# Calculated volume per atom and density for crystals of space group P4mm

For 16 crystals of space group P4mm, the volume per atom and density given here were computed at the r2SCAN+D3(BJ) level using the unnamed code. The mean atomic mass column follows from the formula of each crystal and is included for reference.

```
crystal      mean atomic mass (u)  volume per atom (Å³)  density (g/cm³)
BaSrTi2O6                    41.7                 12.30             5.63
BaTiO3                       46.6                 12.80             6.05
CuRuMo2                      89.1                 14.00            10.57
NbCuRhRu                     90.1                 14.02            10.68
Ti2CuRu                      65.1                 14.10             7.66
NbAlRhRu                     81.0                 14.35             9.37
NbGaRhRu                     91.7                 14.46            10.52
CaCuSn2O4                    50.6                 14.46             5.81
CuSnO2                       53.6                 15.96             5.57
LiTi4CuAg2                   59.7                 15.96             6.21
Cu2Bi2SeSO2                  86.0                 16.37             8.72
CdSnO2                       65.8                 16.65             6.56
Cd3Sn5O8                     66.2                 17.36             6.33
Y3Ti3Al2C2                   48.8                 18.40             4.41
La3Ti3Al2C2                  63.8                 19.77             5.36
LiSc                         25.9                 21.49             2.00
```

In general, the density rises with the mean atomic mass, though not in every case. The trend does not hold for La3Ti3Al2C2 and BaTiO3. Although the mean atomic mass of La3Ti3Al2C2 is higher (63.8 u compared with 46.6 u), its density of 5.36 g/cm³ is lower than the 6.05 g/cm³ of BaTiO3. That La3Ti3Al2C2 is less dense than BaTiO3 while having heavier atoms is explained by the room those atoms take up. The volume per atom is 19.77 Å³ for La3Ti3Al2C2 and 12.80 Å³ for BaTiO3, and density is the ratio of mean atomic mass to volume per atom. Of all entries, NbCuRhRu shows the highest density (10.68 g/cm³). At the other end stands LiSc, with 2.00 g/cm³. The 5 crystals that contain ruthenium have a mean density of 9.76 g/cm³, compared with 5.70 g/cm³ for the others.